## Linear thermal expansion coefficient at 300 K, elastic constant C44, transverse speed of sound and bulk modulus across crystals of two elements

Here are 16 crystals of two elements. Their linear thermal expansion coefficient at 300 K, elastic constant C44, transverse speed of sound and bulk modulus were calculated with PET-OMAD-S in UPET.

| crystal | structure | linear thermal expansion at 300 K (×10⁻⁶/K) | C44 (GPa) | transverse speed of sound (km/s) | bulk modulus (GPa) |
|---|---|---|---|---|---|
| Cu2Au | cubic Laves | 18.44 | 54.17 | 1.77 | 159.98 |
| ZnSe | zinc blende | 7.00 | 38.65 | 2.28 | 62.34 |
| GaRh | P2_13 | 11.82 | 53.04 | 2.32 | 176.69 |
| Li3Bi | Fm-3m | 38.14 | 37.66 | 1.92 | 27.67 |
| PbF2 | fluorite | 34.89 | 17.90 | 1.55 | 67.63 |
| NiCu | R-3m | 12.86 | 59.58 | 2.83 | 189.73 |
| VP | NiAs type | 8.29 | 228.78 | 4.81 | 169.14 |
| GeO2 | P4_12_12 | 8.66 | 43.71 | 2.42 | 19.37 |
| YIn | CsCl type | 16.14 | 46.35 | 1.85 | 58.82 |
| PtPb | NiAs type | 19.22 | 33.10 | 1.20 | 97.91 |
| NbN | I4_1md | 5.42 | 167.89 | 4.71 | 294.15 |
| AlRu | CsCl type | 8.26 | 123.22 | 3.50 | 204.68 |
| SrGa2 | P6/mmm | 24.86 | 24.86 | 2.32 | 39.71 |
| BaCl2 | fluorite | 30.95 | 6.79 | 1.55 | 31.76 |
| Cr3Si | Pm-3n | 6.72 | 144.31 | 4.78 | 244.36 |
| NbMo | CsCl type | 6.43 | 41.65 | 2.43 | 201.31 |

At 38.14 ×10⁻⁶/K, the linear thermal expansion coefficient at 300 K of Li3Bi is the largest here. The linear thermal expansion coefficient at 300 K of NbN, 5.42 ×10⁻⁶/K, is the smallest. Crystals with a higher transverse speed of sound mostly have a smaller linear thermal expansion coefficient at 300 K.

One exception is NiCu. Its transverse speed of sound is higher than that of ZnSe (2.83 km/s vs 2.28 km/s), but its linear thermal expansion coefficient at 300 K is larger (12.86 ×10⁻⁶/K vs 7.00 ×10⁻⁶/K). Li3Bi is likewise an exception. Compared with PtPb, it has the higher transverse speed of sound (1.92 km/s against 1.20 km/s), while its linear thermal expansion coefficient at 300 K (38.14 ×10⁻⁶/K) is larger than that of PtPb (19.22 ×10⁻⁶/K). ZnSe and SrGa2 have nearly the same transverse speed of sound (2.28 km/s, 2.32 km/s) but clearly different linear thermal expansion coefficient at 300 K: 7.00 ×10⁻⁶/K vs 24.86 ×10⁻⁶/K.